Bulk modulus, density, shear modulus and elastic constant C11 in crystals that contain chromium

For 9 crystals that contain chromium, the bulk modulus, density, shear modulus and elastic constant C11 were calculated with PET-OMat-S using UPET, and the results are collected in the following table.

| crystal | structure | bulk modulus (GPa) | density (g/cm³) | shear modulus (GPa) | C11 (GPa) |
|---|---|---|---|---|---|
| Sr2CrFeSe6 | Fm-3m | 45 | 5.21 | 3.7 | 50.4 |
| Cs4CrPtF12 | R-3m | 14 | 4.29 | 5.7 | 22.4 |
| CrCd2Pt2Ru | R3m | 50 | 10.80 | 18.6 | 71.3 |
| Li2CrF6 | P4_2/mnm | 50 | 3.06 | 23.1 | 77.3 |
| CrIr3Si4 | R3 | 133 | 11.29 | 47.3 | 239.8 |
| Cr2AlN | P6_3/mmc | 117 | 5.45 | 66.5 | 191.8 |
| Cr4MoAs4C | P3m1 | 165 | 7.72 | 97.0 | 247.8 |
| Hf2CrMoN4 | P4mm | 240 | 10.84 | 106.9 | 402.4 |
| Nb2Cr2CN | P4mm | 252 | 7.55 | 135.9 | 405.4 |

The bulk modulus and the elastic constant C11 tend to rise together: most crystals with a higher bulk modulus also have a higher elastic constant C11. Of all the entries, Cs4CrPtF12 shows the lowest elastic constant C11 and Nb2Cr2CN the highest, with values of 22.4 GPa and 405.4 GPa respectively. If the table is divided into the 3 crystals that contain nitrogen and the others, the mean elastic constant C11 of the two groups is 333.2 GPa and 118.2 GPa respectively.